Table of substitution energy and density of states near the Fermi level for point defects in crystals that contain calcium

Listed below are 16 point defects in crystals that contain calcium and their substitution energy and density of states near the Fermi level, each computed in VASP with r2SCAN.

| crystal | crystal structure | defect | substitution energy (eV) | DOS within 0.4 eV of the Fermi level (states/eV per atom) |
|---|---|---|---|---|
| CaAl2Ni3 | P6/mmm | Ba-doped, cell of 36 atoms | 1.298 | 0.42 |
| CaIrO3 | Cmcm | N-doped, cell of 30 atoms | 3.019 | 0.30 |
| CaAl2 | cubic Laves | Zn-doped, cell of 24 atoms | 0.233 | 0.49 |
| SrCaRu2O6 | Amm2 | Cl-doped, cell of 30 atoms | 2.746 | 0.63 |
| CaCu2O3 | Pmmn | Bi-doped, cell of 48 atoms | 4.522 | 0.30 |
| CaLiSn | P-6m2 | Ni-doped, cell of 36 atoms | 1.304 | 0.48 |
| CaN2 | I4/mmm | C-doped, cell of 24 atoms | -0.025 | 0.43 |
| CaSi2 | R-3m | Ga-doped, cell of 48 atoms | -0.049 | 0.14 |
| Ca3Rh4Sn13 | Pm-3n | Pb-doped, cell of 40 atoms | -0.127 | 0.37 |
| CaCuO2 | P4/mmm | In-doped, cell of 32 atoms | -0.420 | 0.15 |
| CaHg | CsCl type | In-doped, cell of 32 atoms | 0.048 | 0.55 |
| CaAl8Au4Si | P4mm | Pt-doped, cell of 28 atoms | -1.166 | 0.28 |
| CaZn2Sb2 | P-3m1 | Cu-doped, cell of 30 atoms | 0.496 | 0.11 |
| CaPd2Si2 | I4/mmm | As-doped, cell of 25 atoms | -0.198 | 0.47 |
| CaCuP | P6_3/mmc | Ge-doped, cell of 24 atoms | 1.471 | 0.13 |
| CaPtSi3 | I4mm | Sr-doped, cell of 25 atoms | 0.001 | 0.27 |

The lowest substitution energy was calculated for Pt-doped CaAl8Au4Si, -1.166 eV, whereas Bi-doped CaCu2O3 reaches the highest substitution energy in the set, 4.522 eV. Within this set, the substitution energy cannot be inferred from the density of states near the Fermi level in any clear way. The mean substitution energy is 2.467 eV among the 4 crystals that contain oxygen and 0.274 eV among those that do not.

All defects are taken as neutral. Their energies are given for exchange of atoms with the pure elements.